# Computed transverse speed of sound, elastic constant C33 and longitudinal speed of sound for a set of crystals of space group P6_3/mmc

The table contains 13 crystals of space group P6_3/mmc. For each crystal it shows the transverse speed of sound, elastic constant C33 and longitudinal speed of sound, calculated with r2SCAN in the unnamed plane-wave code.

| crystal | transverse speed of sound (km/s) | C33 (GPa) | longitudinal speed of sound (km/s) |
|---|---|---|---|
| Au | 1.05 | 189 | 3.11 |
| Rb3W2Cl9 | 1.46 | 33 | 2.59 |
| Rb3Mo2Cl9 | 1.53 | 29 | 2.75 |
| Rb3Cr2Cl9 | 1.59 | 28 | 2.86 |
| CdWN2 | 2.72 | 304 | 5.32 |
| Sc2Ge | 2.75 | 153 | 5.36 |
| SrCuN | 2.86 | 157 | 5.16 |
| Zr2HfC | 3.10 | 225 | 5.30 |
| Ta4SiC3 | 3.40 | 422 | 6.06 |
| GaInO3 | 3.52 | 297 | 6.78 |
| Zr2SnC | 3.52 | 255 | 5.97 |
| Zr2AlC | 4.32 | 239 | 7.05 |
| Ti3SiC2 | 5.77 | 371 | 9.33 |

Among these crystals, the elastic constant C33 ranges from 28 GPa for Rb3Cr2Cl9 to 422 GPa for Ta4SiC3. The longitudinal speed of sound and the elastic constant C33 tend to rise together: a higher longitudinal speed of sound usually goes with a higher elastic constant C33. Compare Zr2AlC and CdWN2. Zr2AlC has the higher longitudinal speed of sound, 7.05 km/s against 5.32 km/s. Its elastic constant C33, however, is lower: 239 GPa against 304 GPa. Likewise, Rb3Cr2Cl9 does not follow the tendency when set against Rb3W2Cl9. With 2.86 km/s, Rb3Cr2Cl9 has the higher longitudinal speed of sound, while Rb3W2Cl9 has 2.59 km/s. The elastic constant C33 of Rb3Cr2Cl9, however, is lower: 28 GPa, where Rb3W2Cl9 has 33 GPa. The series Rb3Cr2Cl9 28 GPa, Rb3Mo2Cl9 29 GPa, Rb3W2Cl9 33 GPa differs in one element only, which moves down a group of the periodic table. Along the series the elastic constant C33 increases at every step.